I ran PBE calculations in SIESTA for 12 crystals that contain iridium, and the table gives their density of states near the Fermi level and degree of spin polarisation near the Fermi level. Before these calculations, I relaxed the crystal structures with PBEsol. The mean atomic mass is fixed by the formula of each crystal, so it is not an output of the calculations.

```
crystal            DOS within 0.2 eV of the Fermi level (states/eV per atom)  degree of spin polarisation (%)  mean atomic mass (u)
Mn2AuIr (P4/mmm)                                                         1.0                             16.4                   125
Ti4FeCuIr2 (R-3m)                                                        0.7                             32.2                    87
Al3Co2Ir (P4/mmm)                                                        0.4                             26.7                    65
Co3IrRu (I4mm)                                                           1.2                             25.5                    94
AlCoIr2 (P3m1)                                                           1.1                             11.1                   118
Cs2IrCl6 (Fm-3m)                                                         0.7                             84.7                    75
Ba2LaIrO6 (R-3)                                                          0.4                             85.6                    70
Ba2SrIrO6 (Fm-3m)                                                        0.4                             27.9                    65
Al3CoIr4 (P3m1)                                                          0.6                              6.2                   114
CoIr (P-3m1)                                                             1.0                              1.0                   126
Co2NiIr (P3m1)                                                           1.3                             20.1                    92
Mn2Ni3Ir3 (P4mm)                                                         0.9                             19.8                   108
```

Of the crystals in the table, Ba2LaIrO6 has the highest degree of spin polarisation near the Fermi level, at 85.6 %, and CoIr has the lowest degree of spin polarisation near the Fermi level, at 1.0 %. Where the degree of spin polarisation near the Fermi level is higher, the mean atomic mass is mostly lower. The tendency does not hold for Cs2IrCl6 and Al3Co2Ir. With 84.7 % against 26.7 %, Cs2IrCl6 has the higher degree of spin polarisation near the Fermi level, but its mean atomic mass, 75 u, is higher than that of Al3Co2Ir, 65 u. For the crystals that contain cobalt, 6 in all, the mean degree of spin polarisation near the Fermi level comes to 15.1 %, against 44.4 % for the remaining ones.

I note that some of these crystals exist only on paper, and the calculations do not tell whether they can be made.